Calculations with PBEsol in VASP gave the maximum zone-centre phonon frequency without LO shift, volume per atom and density shown below for 13 crystals that contain platinum.

<table>
<tr><th>crystal</th><th>max. phonon at Γ, no LO shift (cm⁻¹)</th><th>volume per atom (Å³)</th><th>density (g/cm³)</th></tr>
<tr><td>Cs2PtH6 (Fm-3m)</td><td>2103.69</td><td>19.3</td><td>4.475</td></tr>
<tr><td>Ni2PtSi4 (R-3m)</td><td>383.79</td><td>13.5</td><td>7.465</td></tr>
<tr><td>Al3PtRu2 (Cmmm)</td><td>353.99</td><td>13.4</td><td>9.880</td></tr>
<tr><td>AlPt (P2_13)</td><td>346.51</td><td>14.4</td><td>12.785</td></tr>
<tr><td>MnNi6Pt (Fm-3m)</td><td>293.05</td><td>11.3</td><td>11.047</td></tr>
<tr><td>Ga3Pt (Pm-3n)</td><td>287.40</td><td>15.5</td><td>10.812</td></tr>
<tr><td>PtRu9 (P-6m2)</td><td>276.47</td><td>13.5</td><td>13.593</td></tr>
<tr><td>K2PtBr6 (P4/mnc)</td><td>235.28</td><td>29.6</td><td>4.688</td></tr>
<tr><td>AlPt (P4/mmm)</td><td>228.56</td><td>14.3</td><td>12.859</td></tr>
<tr><td>Zn2PdPt (Pmmm)</td><td>213.61</td><td>13.9</td><td>12.949</td></tr>
<tr><td>YPt2Sn (Heusler)</td><td>175.46</td><td>19.0</td><td>13.037</td></tr>
<tr><td>MnPt2Sb (Heusler)</td><td>167.43</td><td>16.5</td><td>14.274</td></tr>
<tr><td>LuPtBi (half-Heusler)</td><td>127.96</td><td>23.6</td><td>13.565</td></tr>
</table>

- Most crystals with a higher density show a lower maximum zone-centre phonon frequency without LO shift.
- The tendency does not hold for AlPt (P2_13) and K2PtBr6. Although AlPt (P2_13) has the higher density, 12.785 g/cm³ against 4.688 g/cm³, its maximum zone-centre phonon frequency without LO shift of 346.51 cm⁻¹ is higher than the 235.28 cm⁻¹ of K2PtBr6.
- The comparison of PtRu9 with Zn2PdPt gives another exception. The values of density are 13.593 g/cm³ for PtRu9 and 12.949 g/cm³ for Zn2PdPt, and those of maximum zone-centre phonon frequency without LO shift are 276.47 cm⁻¹ and 213.61 cm⁻¹. The density of PtRu9 is thus higher, while its maximum zone-centre phonon frequency without LO shift is higher.